## Crystals of space group Fm-3m that contain fluorine: calculated band gaps

Using SIESTA 5.4.2 at the PBE level, we have calculated the band gaps of 9 crystals of space group Fm-3m that contain fluorine. The results are collected in the table below. All structures had been optimised with PBEsol before the present calculations. Values of the mean atomic mass are derived from the formula rather than from the calculations. The band gaps reported here, being obtained with PBE, are likely to be smaller than measured ones. Calculations of this sort leave open whether every crystal here can be made, and some remain purely theoretical.

| crystal | band gap (eV) | mean atomic mass (u) |
|---|---|---|
| Cs2NaGaF6 | 6.14 | 47 |
| Cs2NaInF6 | 5.54 | 52 |
| Cs2PdF6 | 2.28 | 54 |
| ScInTl2F6 | 1.89 | 68 |
| Cs2NaFeF6 | 1.75 | 46 |
| Cs2NiF6 | 1.66 | 49 |
| InTl2BiF6 | 0.42 | 85 |
| VInTl2F6 | 0.00 | 69 |
| K2LiMnF6 | 0.00 | 25 |

For the crystals listed, knowledge of the mean atomic mass gives little indication of the band gap. The mean band gap is 4.48 eV for the 3 crystals that contain sodium and 1.04 eV for all others.